### Table of calculated elastic constant C13, density of states near the Fermi level and elastic constant C12: crystals that contain indium

The table collects the calculated elastic constant C13, density of states near the Fermi level and elastic constant C12 of 7 crystals that contain indium, obtained with LDA as implemented in SIESTA.

```
crystal           C13 (GPa)  DOS within 0.2 eV of the Fermi level (states/eV per atom)  C12 (GPa)
AlIn2As3 (P-3m1)       65.8                                                      0.492         56
LiIn3O2 (R-3m)         50.9                                                      0.495         56
BaInP (P6_3/mmc)       24.7                                                      0.435         60
GaInSb2 (P4/mmm)       28.3                                                      0.547         77
In3Cu2 (P-3m1)         60.6                                                      0.372         95
InHgO (P4/mmm)         60.6                                                      0.338        104
InAgAu3 (P3m1)         97.6                                                      0.317        134
```

The density of states near the Fermi level is highest for GaInSb2 (0.547 states/eV per atom) and lowest for InAgAu3 (0.317 states/eV per atom). In most cases, the density of states near the Fermi level is lower where the elastic constant C12 is higher. The tendency does not hold for GaInSb2 and AlIn2As3. With an elastic constant C12 of 77 GPa, GaInSb2 exceeds AlIn2As3 (56 GPa), but its density of states near the Fermi level, 0.547 states/eV per atom, is higher than that of AlIn2As3, 0.492 states/eV per atom.